## Transverse speed of sound and mean nearest-neighbour distance of crystals that contain aluminium

Listed here are 12 crystals that contain aluminium together with their transverse speed of sound and mean nearest-neighbour distance. The values come from SevenNet-0 calculations run in SevenNet.

| crystal | structure | transverse speed of sound (km/s) | mean nearest-neighbour distance (Å) |
|---|---|---|---|
| Al2O3 | R-3 | 5.7 | 1.86 |
| AlGaSbP | Pmm2 | 2.3 | 2.47 |
| AlB5Sb6 | Cm | 2.4 | 2.31 |
| AlAuS2 | P6_3/mmc | 2.1 | 2.37 |
| Ca2TaAlO6 | Fm-3m | 4.2 | 2.07 |
| Al5Ag2 | R-3m | 2.1 | 2.81 |
| AlGaPt10P2 | Pmmm | 1.4 | 2.54 |
| Al2Ga5Sb4P3 | R3m | 1.9 | 2.49 |
| Sc3AlO6 | R3 | 4.7 | 1.99 |
| AlCuW2O8 | P2 | 2.4 | 1.91 |
| Ba3Al2SnO8 | Cm | 2.8 | 2.05 |
| AlInO3 | R3 | 3.6 | 1.97 |

Among these crystals, Al5Ag2 has the largest mean nearest-neighbour distance (2.81 Å) and Al2O3 the smallest (1.86 Å). Crystals with a higher transverse speed of sound tend to have a smaller mean nearest-neighbour distance. The trend does not hold for Ca2TaAlO6 and AlCuW2O8. Although Ca2TaAlO6 has a higher transverse speed of sound (4.2 km/s versus 2.4 km/s), its mean nearest-neighbour distance is larger, at 2.07 Å compared with 1.91 Å.